Crystals of four elements: effective electron mass, formation energy, band gap and volume per atom

For 7 crystals of four elements, we calculated the effective electron mass, formation energy, band gap and volume per atom with revTPSS, using VASP, and collect the results here.

<table>
<tr><th>crystal</th><th>structure</th><th>electron mass (mₑ)</th><th>formation energy (eV/atom)</th><th>band gap (eV)</th><th>volume per atom (Å³)</th></tr>
<tr><td>MgZn2Hg2S5</td><td>Imm2</td><td>0.14</td><td>−0.607</td><td>1.14</td><td>22.73</td></tr>
<tr><td>Nb4Co4Si3Ge</td><td>P-43m</td><td>0.23</td><td>−0.619</td><td>0.92</td><td>14.56</td></tr>
<tr><td>Rb2CdSe2O6</td><td>R-3m</td><td>0.64</td><td>−1.263</td><td>3.96</td><td>17.54</td></tr>
<tr><td>Y2ScAlN4</td><td>P-42m</td><td>0.32</td><td>−1.350</td><td>0.81</td><td>15.20</td></tr>
<tr><td>HfSiSn2O8</td><td>Cmmm</td><td>0.28</td><td>−2.320</td><td>2.16</td><td>11.25</td></tr>
<tr><td>Ca2MgP2O8</td><td>R-3m</td><td>0.45</td><td>−2.726</td><td>4.96</td><td>11.07</td></tr>
<tr><td>Th2SiGeO8</td><td>I-4m2</td><td>0.64</td><td>−3.096</td><td>4.56</td><td>14.02</td></tr>
</table>

As the effective electron mass rises, the formation energy mostly drops, though not in every case. Rb2CdSe2O6 runs against this trend: its effective electron mass is larger than that of HfSiSn2O8 (0.64 mₑ against 0.28 mₑ), yet its formation energy, at −1.263 eV/atom, is higher than the −2.320 eV/atom of HfSiSn2O8.